The following table lists 8 crystals of space group P4/mmm that contain platinum together with their density and mean nearest-neighbour distance, values that were obtained from LDA calculations carried out in SIESTA 5.4.2.

| crystal | density (g/cm³) | mean nearest-neighbour distance (Å) |
|---|---|---|
| Al4CuPt | 6.162 | 2.5105 |
| Al4CoPt | 6.394 | 2.4571 |
| CuPt | 16.589 | 2.5950 |
| TaAlPt2 | 16.871 | 2.6604 |
| PdPt | 17.361 | 2.7283 |
| Pt3Rh | 19.867 | 2.6995 |
| Pt3Ru | 19.899 | 2.6795 |
| TaPt | 20.130 | 2.7668 |

Within this set, TaPt has the highest density, at 20.130 g/cm³, whereas Al4CuPt has the lowest density, at 6.162 g/cm³. As a rough tendency, rather than a strict rule, the mean nearest-neighbour distance is larger for those crystals whose density is higher. Pt3Ru runs against this tendency: its density of 19.899 g/cm³ is higher than that of PdPt (17.361 g/cm³), yet its mean nearest-neighbour distance, 2.6795 Å, is smaller than the 2.7283 Å found for PdPt. Averaging the density separately gives 9.809 g/cm³ for the 3 crystals that contain aluminium and 18.769 g/cm³ for the rest of the table.